Calculated distance to the site's neighbours and change in volume per atom for point defects in crystals that contain phosphorus

Here are 10 point defects in crystals that contain phosphorus, and for each one we've got the distance to the site's neighbours and change in volume per atom, computed with r2SCAN using the unnamed code.

```
crystal      crystal structure                      defect  mean distance to neighbours (Å)  change in volume (%)
Pd5SnP                  P4/mmm  Ge-doped, cell of 28 atoms                            2.804                 -1.02
AlGa2PN2                  P3m1   C-doped, cell of 36 atoms                            1.981                 -0.58
GaP                   wurtzite  Ru-doped, cell of 36 atoms                            2.272                 -0.46
Al5In2As4P3                R3m   S-doped, cell of 42 atoms                            2.525                 -0.10
Zn3P2                 P4_2/nmc  Ag-doped, cell of 40 atoms                            2.488                  0.28
TaNbP2                      Pc  Ge-doped, cell of 32 atoms                            2.591                  0.74
Ga6PN5                      Cm   O-doped, cell of 24 atoms                            2.056                  1.31
SnP2O7                     P-1   F-doped, cell of 40 atoms                            1.541                  2.06
In5As2P2N                  R3m                      25% Se                            2.726                  2.65
Cu3PSe4                 Pmn2_1   I-doped, cell of 32 atoms                            2.704                  2.86
```

Between change in volume per atom and distance to the site's neighbours there's no clear relation in this table. The largest change in volume per atom in the table belongs to I-doped Cu3PSe4, at 2.86 %, and the smallest to Ge-doped Pd5SnP, at -1.02 %.